Ionisation energy and electron affinity of films with (010) faces

The table below lists the ionisation energy and electron affinity of 17 films with (010) faces, all calculated with r2SCAN in the unnamed plane-wave code. Structural relaxation was done beforehand, with PBEsol.

```json
[
  {"crystal": "SnO2(010)", "crystal structure": "Pbca", "film": "14.5 Å", "ionisation energy (eV)": 8.495, "electron affinity (eV)": 6.498},
  {"crystal": "ZrVSe4(010)", "crystal structure": "Pc", "film": "6.3 Å", "ionisation energy (eV)": 5.664, "electron affinity (eV)": 5.540},
  {"crystal": "Ga5InP6(010)", "crystal structure": "Cm", "film": "5.8 Å", "ionisation energy (eV)": 5.648, "electron affinity (eV)": 5.069},
  {"crystal": "In4Te3O3(010)", "crystal structure": "Cm", "film": "6.3 Å", "ionisation energy (eV)": 5.678, "electron affinity (eV)": 4.710},
  {"crystal": "AlGaIn2As4(010)", "crystal structure": "Cm", "film": "6.2 Å", "ionisation energy (eV)": 5.256, "electron affinity (eV)": 4.670},
  {"crystal": "Ta2O5(010)", "crystal structure": "Pmmn", "film": "19.5 Å", "ionisation energy (eV)": 5.878, "electron affinity (eV)": 4.423},
  {"crystal": "NbAlO4(010)", "crystal structure": "Pnc2", "film": "9.2 Å", "ionisation energy (eV)": 7.628, "electron affinity (eV)": 4.364},
  {"crystal": "AlBP2(010)", "crystal structure": "Cm", "film": "6.6 Å", "ionisation energy (eV)": 5.397, "electron affinity (eV)": 4.325},
  {"crystal": "Ga3InSb2AsP(010)", "crystal structure": "Cm", "film": "10.5 Å", "ionisation energy (eV)": 4.985, "electron affinity (eV)": 4.055},
  {"crystal": "Si4Ge3SnC2(010)", "crystal structure": "Cm", "film": "3.6 Å", "ionisation energy (eV)": 5.046, "electron affinity (eV)": 4.010},
  {"crystal": "SiO2(010)", "crystal structure": "Pna2_1", "film": "10.6 Å", "ionisation energy (eV)": 8.345, "electron affinity (eV)": 3.989},
  {"crystal": "Ti3SeS2(010)", "crystal structure": "Cm", "film": "6.5 Å", "ionisation energy (eV)": 3.789, "electron affinity (eV)": 3.687},
  {"crystal": "SrTaNO2(010)", "crystal structure": "Pmc2_1", "film": "11.5 Å", "ionisation energy (eV)": 5.681, "electron affinity (eV)": 3.424},
  {"crystal": "ZnBe2CdTe3Se(010)", "crystal structure": "Cm", "film": "10.3 Å", "ionisation energy (eV)": 5.722, "electron affinity (eV)": 3.377},
  {"crystal": "Mg5Se2S3(010)", "crystal structure": "Cm", "film": "8.2 Å", "ionisation energy (eV)": 6.580, "electron affinity (eV)": 2.950},
  {"crystal": "SbPO4(010)", "crystal structure": "P2_1/m", "film": "18.2 Å", "ionisation energy (eV)": 7.012, "electron affinity (eV)": 2.925},
  {"crystal": "Na2Ag3Cl5(010)", "crystal structure": "C2/m", "film": "3.9 Å", "ionisation energy (eV)": 5.860, "electron affinity (eV)": 2.623}
]
```

Looking at electron affinity alone, SnO2(010) leads with 6.498 eV, and Na2Ag3Cl5(010) trails with 2.623 eV. Knowing the ionisation energy of a crystal here says little about its electron affinity. With an ionisation energy of 8.495 eV against 8.345 eV, SnO2(010) and SiO2(010) are close in that respect. Their electron affinities are not, at 6.498 eV and 3.989 eV.